This file covers 11 crystals that contain copper. Their bulk modulus, volume per atom and density are results of calculations with PBEsol in VASP 6.6.1, not measured values.

| crystal | structure | bulk modulus (GPa) | volume per atom (Å³) | density (g/cm³) |
|---|---|---|---|---|
| CuInS2 | I-42d | 75.76 | 20.78 | 4.8 |
| AlCu | P2/m | 121.45 | 13.20 | 5.7 |
| AlInCu2O4 | P2/m | 155.32 | 11.75 | 5.9 |
| SrCuN | P6_3/mmc | 96.22 | 14.82 | 6.2 |
| CuBTe2 | I-42d | 79.41 | 21.17 | 6.5 |
| Al8Cu2PtIr | P422 | 134.07 | 15.13 | 6.7 |
| TaCu3TeSe3 | R3m | 38.87 | 22.78 | 6.7 |
| Li2CuHgSb2 | P3m1 | 55.56 | 20.28 | 7.1 |
| AlCu2Sn3 | Fmm2 | 80.79 | 18.85 | 7.5 |
| GaCu3N | Pm-3m | 140.71 | 12.05 | 7.6 |
| NiCu2Pt | Pmm2 | 208.13 | 12.14 | 13.0 |

As a tendency, the volume per atom is smaller for crystals whose bulk modulus is higher. CuBTe2 and Li2CuHgSb2 run against the tendency: with a bulk modulus of 79.41 GPa against 55.56 GPa, CuBTe2 has the higher bulk modulus, whereas its volume per atom, 21.17 Å³ against 20.28 Å³, is larger. Values of the bulk modulus lie between 38.87 GPa, for TaCu3TeSe3, and 208.13 GPa, for NiCu2Pt.